Calculated values of band gap, ionisation energy and electron affinity for 6 films with (001) faces follow. Method: LDA, program: GPAW 26.7.0.

\begin{tabular}{lrrrrr}
\hline
crystal & crystal structure & film & band gap (eV) & ionisation energy (eV) & electron affinity (eV) \\
\hline
RbF(001) & rock salt & 10.9 Å & 5.1 & 6.1 & 0.919 \\
LiBr(001) & rock salt & 8.1 Å & 4.9 & 6.7 & 1.838 \\
HfO2(001) & rutile & 4.8 Å & 2.5 & 5.0 & 2.505 \\
Na4Br2O(001) & I4/mmm & 7.3 Å & 2.2 & 4.5 & 2.334 \\
TiO2(001) & I4\_1/amd & 14.2 Å & 1.4 & 6.5 & 5.104 \\
SiGe(001) & Pmma & 16.5 Å, H-capped & 0.7 & 4.7 & 4.008 \\
\hline
\end{tabular}

TiO2(001) has the largest electron affinity in the table, 5.104 eV, and RbF(001) the smallest, 0.919 eV. A larger electron affinity tends to go with a smaller band gap in this set. Counterexample: HfO2(001), electron affinity 2.505 eV, band gap 2.5 eV, against Na4Br2O(001), electron affinity 2.334 eV, band gap 2.2 eV. The electron affinity is larger for HfO2(001), the band gap larger.